## Calculated lattice parameter a and bulk modulus of crystals of space group P4/mmm that contain sulfur

This table holds lattice parameter a and bulk modulus for 6 crystals of space group P4/mmm that contain sulfur. The calculations used rev-vdW-DF2 as implemented in CP2K 2026.2.

```
crystal       a (Å)  bulk modulus (GPa)
Sn2TeS        4.393                  44
Sn2Pb2TeSe2S  4.402                  46
Ge2TeS        4.102                  54
CaYSbS        4.248                  59
Cd2TeS        4.129                  59
CaYAsS        4.066                  70
```

The lattice parameter a and the bulk modulus mostly run against each other: a larger lattice parameter a usually means a lower bulk modulus. CaYSbS and Ge2TeS break the trend. With 4.248 Å, the lattice parameter a of CaYSbS is larger than the 4.102 Å of Ge2TeS. The bulk modulus of CaYSbS is higher, though: 59 GPa against 54 GPa. Of all crystals here, Sn2Pb2TeSe2S has the largest lattice parameter a (4.402 Å) and CaYAsS the smallest lattice parameter a (4.066 Å).